## Films that contain selenium, with calculated band gap, electron affinity, mean nearest-neighbour distance and ionisation energy

Each row holds one of 19 films that contain selenium. The columns give the band gap, electron affinity, mean nearest-neighbour distance and ionisation energy, calculated with r2SCAN in VASP.

```
crystal            crystal structure                    film  band gap (eV)  electron affinity (eV)  mean nearest-neighbour distance (Å)  ionisation energy (eV)
TlCuSe2(110)                   I-42d                   6.2 Å           0.32                     4.8                                 2.41                    5.08
Pb4TeSe2S(001)                  C2/m                  21.3 Å           0.93                     4.3                                 2.91                    5.24
Ge4SnTe4Se(11-20)                R3m                   8.4 Å           0.89                     4.1                                 2.73                    4.95
Cd4TeSeS2(010)                    Cm                   8.6 Å           1.96                     4.0                                 2.55                    5.96
Al2Se3(010)                       Cc                  10.0 Å           2.28                     3.9                                 2.36                    6.20
Cd2TeSe(110)                       –  9 Å, Te at the surface           1.64                     3.9                                 2.66                    5.54
Sn3Te2Se(010)                   C2/m                  13.1 Å           0.69                     3.9                                 2.89                    4.57
MgZn2Se3(010)                   Imm2                  18.3 Å           2.48                     3.9                                 2.45                    6.35
GeSnSe2(110)                  Cmc2_1                  12.5 Å           1.29                     3.6                                 2.61                    4.89
Cd2Pb3Se5(010)                  C2/m                   9.0 Å           1.25                     3.6                                 2.83                    4.83
ZnSe(10-10)                 wurtzite                   6.9 Å           2.37                     3.6                                 2.38                    5.95
Sn4PbSe5(100)                 I4/mmm                   4.2 Å           1.43                     3.5                                 2.77                    4.91
Na2SeO4(010)                    Fddd                  12.9 Å           3.98                     3.4                                 1.84                    7.36
SnPb4Se3S2(11-20)               R-3m                   8.5 Å           1.16                     3.3                                 2.76                    4.50
Pb3Se2S(11-20)                 P-3m1                   8.5 Å           1.46                     3.3                                 2.80                    4.76
MgZnSeS(11-20)                   R3m                   4.0 Å           3.54                     3.0                                 2.31                    6.56
Mg3Se2S(11-20)                  P3m1                   4.1 Å           3.39                     3.0                                 2.42                    6.36
Zn2TeSe(11-20)                   R3m                   4.1 Å           2.89                     2.9                                 2.43                    5.84
Li2Se(111)              antifluorite                  17.4 Å           3.64                     1.1                                 2.57                    4.75
```

In most cases, the crystal with the larger mean nearest-neighbour distance has the lower ionisation energy. Some pairs break this pattern. Pb4TeSe2S(001) and Li2Se(111) form an exception. The mean nearest-neighbour distance of Pb4TeSe2S(001) is 2.91 Å, against 2.57 Å for Li2Se(111). The ionisation energy of Pb4TeSe2S(001) is 5.24 eV, which is higher than the 4.75 eV of Li2Se(111).

The largest mean nearest-neighbour distance in the table belongs to Pb4TeSe2S(001), at 2.91 Å. The smallest belongs to Na2SeO4(010), at 1.84 Å. Cd4TeSeS2(010) and Li2Se(111) have nearly the same mean nearest-neighbour distance, at 2.55 Å and 2.57 Å. Their values of the ionisation energy differ clearly, at 5.96 eV and 4.75 eV.